## On the defect formation energy, outward shift of the neighbours and maximum shift of a host atom of point defects in crystals that contain zinc

Calculations with SevenNet-0 in SevenNet yield the defect formation energy, outward shift of the neighbours and maximum shift of a host atom for 10 point defects in crystals that contain zinc. These values make up the table.

| crystal | crystal structure | defect | defect formation energy (eV) | mean outward shift of neighbours (Å) | max. shift of a host atom (Å) |
|---|---|---|---|---|---|
| Mg3Zn5O8 | P3m1 | Zn-on-Mg antisite (site 2 of 3), cell of 48 atoms | 2.378 | 0.02 | 0.05 |
| Li2ZnPd4Sn | R-3m | Sn-on-Zn antisite, cell of 32 atoms | -0.347 | 0.07 | 0.10 |
| Zn2CdTe3 | P3m1 | Zn-on-Cd antisite, cell of 24 atoms | -0.073 | -0.13 | 0.16 |
| ZnGa6SiN8 | P-42m | N vacancy (next to 3 Ga and 1 Si), cell of 31 atoms | 4.344 | -0.08 | 0.23 |
| LaZnPO | Pmmn | P vacancy, +0.5% biaxial strain in the (100) plane, cell of 31 atoms | 2.001 | -0.25 | 0.27 |
| MgZn3O4 | I-42m | O vacancy, +2.4% biaxial strain in the (001) plane, cell of 31 atoms | 5.033 | -0.14 | 0.30 |
| MgZnCd2O4 | Amm2 | Mg vacancy, cell of 31 atoms | 7.541 | 0.31 | 0.37 |
| Zn3SeS2 | P3m1 | S vacancy (site 2 of 4), cell of 35 atoms | 3.972 | -0.22 | 0.51 |
| BaZnBO3F | P-6 | O vacancy, cell of 27 atoms | 5.432 | -0.22 | 0.52 |
| TiZnO3 | R-3 | O vacancy, cell of 39 atoms | 5.085 | -0.11 | 0.70 |

Where the maximum shift of a host atom is larger, the defect formation energy is usually higher too. The Zn-on-Cd antisite in Zn2CdTe3 and the Zn-on-Mg antisite in Mg3Zn5O8 form an exception. The maximum shift of a host atom of the Zn-on-Cd antisite in Zn2CdTe3 (0.16 Å) is larger than that of the Zn-on-Mg antisite in Mg3Zn5O8 (0.05 Å). Even so, the defect formation energy of the Zn-on-Cd antisite in Zn2CdTe3 (-0.073 eV) is lower than that of the Zn-on-Mg antisite in Mg3Zn5O8 (2.378 eV). Of the crystals in the table, 6 contain oxygen. Their defect formation energy averages 4.578 eV, against 1.974 eV for the others. Among these crystals, the Mg vacancy in MgZnCd2O4 reaches the highest defect formation energy. The crystal with the lowest defect formation energy is the Sn-on-Zn antisite in Li2ZnPd4Sn. All defects considered here carry no charge. Their energies are given for exchange of atoms with the pure elements.